Calculated values (MACE-MPA-0+D3(BJ), MACE) of the change in volume per atom and distance to the site's neighbours for 11 point defects in crystals that contain indium follow.

<table>
<tr><th>crystal</th><th>crystal structure</th><th>defect</th><th>change in volume (%)</th><th>mean distance to neighbours (Å)</th></tr>
<tr><td>AlInAsP</td><td>R3m</td><td>Pb-doped, cell of 28 atoms</td><td>2.5</td><td>2.71</td></tr>
<tr><td>Sc2GaInO6</td><td>R3</td><td>Zn-doped, cell of 40 atoms</td><td>1.1</td><td>2.13</td></tr>
<tr><td>Ga6In2TeSe7</td><td>P3m1</td><td>5.56% Sn</td><td>0.4</td><td>2.72</td></tr>
<tr><td>InTe</td><td>P6_3/mmc</td><td>Pb-doped, cell of 32 atoms</td><td>0.2</td><td>2.92</td></tr>
<tr><td>Na3InP2O8</td><td>C2/m</td><td>Si-doped, cell of 56 atoms</td><td>0.2</td><td>1.64</td></tr>
<tr><td>GaIn7TeSe7</td><td>P3m1</td><td>As-doped, cell of 64 atoms</td><td>0.1</td><td>2.61</td></tr>
<tr><td>GaIn3S4</td><td>P3m1</td><td>Sn-doped, cell of 32 atoms</td><td>0.0</td><td>2.57</td></tr>
<tr><td>Sc2AlInN4</td><td>Cm</td><td>12.5% Hf</td><td>0.0</td><td>2.21</td></tr>
<tr><td>GaInAsP</td><td>P3m1</td><td>Se-doped, cell of 32 atoms</td><td>−0.1</td><td>2.65</td></tr>
<tr><td>GaInTe2</td><td>P-6m2</td><td>Cd-doped, cell of 32 atoms</td><td>−0.2</td><td>2.82</td></tr>
<tr><td>InBiO3</td><td>R32</td><td>25% Zn</td><td>−3.2</td><td>2.19</td></tr>
</table>

Knowing the distance to the site's neighbours of a crystal in this table says little about its change in volume per atom. Of all entries, Pb-doped AlInAsP has the largest change in volume per atom, at 2.5 %, and InBiO3 with 25% Zn the smallest, at −3.2 %. Compare Sc2AlInN4 with 12.5% Hf and InBiO3 with 25% Zn: distance to the site's neighbours 2.21 Å and 2.19 Å, change in volume per atom 0.0 % and −3.2 %. Similar in one, clearly apart in the other.